The table below collects the Debye temperature, Young's modulus and elastic constant C11 for 10 crystals of space group P-6m2, computed with PBEsol in GPAW 26.7.0.

| crystal | elastic Debye temperature (K) | Young's modulus (GPa) | C11 (GPa) |
|---|---|---|---|
| ZrHf3N4 | 552 | 435 | 545.5 |
| Cr3Ge2 | 437 | 192 | 304.4 |
| Al2CuPt | 328 | 138 | 187.9 |
| Ge3C | 348 | 105 | 127.3 |
| LaScO3 | 381 | 102 | 157.3 |
| Ba2AuPtAs2 | 217 | 84 | 137.3 |
| Y4P2Se3 | 229 | 52 | 103.7 |
| Y4AsPSe3 | 198 | 42 | 93.9 |
| CsSn2AsBr2 | 161 | 33 | 37.3 |
| Na6BiSb | 204 | 30 | 41.1 |

Nothing in the table has a Debye temperature above that of ZrHf3N4, 552 K, or below that of CsSn2AsBr2, 161 K. As a rough rule in this table, a higher Young's modulus goes along with a higher Debye temperature, with some exceptions.

Take Al2CuPt and LaScO3, though. The Young's modulus of Al2CuPt is higher, 138 GPa to 102 GPa, but its Debye temperature, at 328 K, is lower than the 381 K of LaScO3. Split the table into the 3 crystals that contain arsenic and the others, and the mean Debye temperature is 192 K for the first group and 354 K for the second.